Calculated minimum direct gaps of crystals that contain oxygen

Calculated values of the minimum direct gaps for 12 crystals that contain oxygen are summarized below. The calculations used SCAN as implemented in VASP. The crystal structures had been relaxed with PBEsol before these calculations. Only the mean atomic mass is not a computed quantity here, as it is determined by the formula.

```
crystal,minimum direct gap (eV),mean atomic mass (u)
HfGeO4 (P4/nbm),4.452,52.52
MgZn7O8 (Pm),1.407,38.12
LaNbO4 (Cmmm),2.797,49.30
SiGeO4 (Cmmm),3.577,27.45
BaTi2SnO6 (Fm-3m),1.982,44.78
GaInO3 (R-3),2.514,46.51
CrWMoTeO12 (P4),0.339,40.71
MgO (rock salt),5.511,20.15
Sr2ScBiO6 (C2/c),2.339,52.52
Ca2LaNbO6 (Pmm2),2.999,40.80
NaIO2F2 (Cmcm),4.705,36.65
ZrHfO4 (R-3m),4.197,55.62
```

Within this table, the minimum direct gap and the mean atomic mass show no clear relation. The values of the minimum direct gap span a range between CrWMoTeO12, at 0.339 eV, and MgO, at 5.511 eV.